**Table of volume per atom, density, formation energy and density of states near the Fermi level for crystals that contain phosphorus**

The table listed the volume per atom, density, formation energy and density of states near the Fermi level of 7 crystals that contain phosphorus, calculated with PBEsol in the unnamed code.

```
crystal           volume per atom (Å³)  density (g/cm³)  formation energy (eV/atom)  DOS within 0.2 eV of the Fermi level (states/eV per atom)
MnNi2P (Heusler)                 10.99              7.7                      −0.208                                                      0.603
Mo3P2C (R32)                     12.83              7.8                      −0.405                                                      0.452
MoP (P6_3/mmc)                   14.14              7.5                      −0.742                                                      0.432
VPO4 (Cmmm)                       8.59              4.7                      −2.104                                                      0.375
CuPTe2 (R-3m)                    20.88              7.0                       0.099                                                      0.363
Au2PCl (R3m)                     21.61              8.8                       0.042                                                      0.298
Ga5As2PN2 (R3m)                  17.36              5.3                      −0.149                                                      0.083
```

Of the crystals listed, CuPTe2 had the highest formation energy, 0.099 eV/atom, and VPO4 had the lowest formation energy, −2.104 eV/atom. The crystals with the higher formation energy generally also had the larger volume per atom. Compared with MoP, MnNi2P had a higher formation energy, −0.208 eV/atom against −0.742 eV/atom, but a smaller volume per atom, 10.99 Å³ against 14.14 Å³, contrary to the tendency.